Fermi velocity and maximum zone-centre phonon frequency without LO shift computed for crystals that contain nitrogen

Calculated quantities: Fermi velocity and maximum zone-centre phonon frequency without LO shift. Set: 8 crystals that contain nitrogen. Method: rVV10. Program: unnamed code.

```
crystal,structure,mean Fermi velocity (×10⁵ m/s),"max. phonon at Γ, no LO shift (cm⁻¹)"
MnBN2,P-6m2,0.799,1094
CrBN2,P-6m2,1.568,1040
VBN2,P-6m2,2.783,997
RuBN2,P-6m2,5.638,991
ZrN,rock salt,9.806,466
In2PN,P-6m2,2.237,448
NbN,rock salt,8.048,362
ThN,rock salt,6.893,346
```

The largest value of Fermi velocity is found for ZrN, the smallest for MnBN2. The two values are 9.806 ×10⁵ m/s and 0.799 ×10⁵ m/s. Crystals with a higher Fermi velocity mostly have a lower maximum zone-centre phonon frequency without LO shift. RuBN2 and In2PN deviate from this tendency. RuBN2 has the higher Fermi velocity of the two (5.638 ×10⁵ m/s against 2.237 ×10⁵ m/s), yet its maximum zone-centre phonon frequency without LO shift is higher than that of In2PN (991 cm⁻¹ against 448 cm⁻¹). Mean Fermi velocity: 2.697 ×10⁵ m/s for the 4 crystals that contain boron, 6.746 ×10⁵ m/s for the remaining crystals.